Below you will find density of states near the Fermi level, distance to the site's neighbours and change in volume per atom of 9 point defects in crystals that contain niobium. The numbers come from PBEsol calculations run in GPAW.

| crystal | crystal structure | defect | DOS within 0.4 eV of the Fermi level (states/eV per atom) | mean distance to neighbours (Å) | change in volume (%) |
|---|---|---|---|---|---|
| Ti7Nb3Si6 | P-62m | 7.14% Ta | 0.8 | 2.62 | 0.497 |
| Nb2W2Mo | Cm | 25% Zr | 0.7 | 2.82 | 1.861 |
| Hf3Nb2Al3 | P6_3/mcm | Mo-doped, cell of 32 atoms | 0.7 | 2.70 | −0.587 |
| NbMo | CsCl type | 12.5% Hf | 0.8 | 2.80 | 0.947 |
| NbSiC2 | P6_3mc | Ta-doped, cell of 32 atoms | 0.4 | 2.07 | 0.072 |
| NbMoB4 | P6/mmm | Hf-doped, cell of 24 atoms | 0.4 | 2.43 | 0.917 |
| NbWSi4 | C2/m | 25% Hf, −3% biaxial strain in the (001) plane | 0.3 | 2.67 | 0.906 |
| ScNbSi | Fmmm | 25% Al | 0.7 | 2.74 | 2.091 |
| NbGeC2 | P3m1 | 25% Ta | 0.3 | 2.06 | 0.061 |

For change in volume per atom, the range runs from −0.587 % for Mo-doped Hf3Nb2Al3 up to 2.091 % for ScNbSi with 25% Al. Sorting by distance to the site's neighbours mostly sorts by change in volume per atom as well: crystals with a larger distance to the site's neighbours generally show a larger change in volume per atom. Mo-doped Hf3Nb2Al3 and Hf-doped NbMoB4 are a case where it does not hold. Mo-doped Hf3Nb2Al3 has 2.70 Å for distance to the site's neighbours and Hf-doped NbMoB4 has 2.43 Å, yet the change in volume per atom of Mo-doped Hf3Nb2Al3 is smaller, at −0.587 % against 0.917 %. Averaged over the 3 crystals that contain molybdenum, the change in volume per atom is 1.242 %. The others average 0.507 %. For Mo-doped Hf3Nb2Al3 and NbWSi4 with 25% Hf the distance to the site's neighbours is almost equal (2.70 Å vs. 2.67 Å), whereas the change in volume per atom is clearly different (−0.587 % vs. 0.906 %).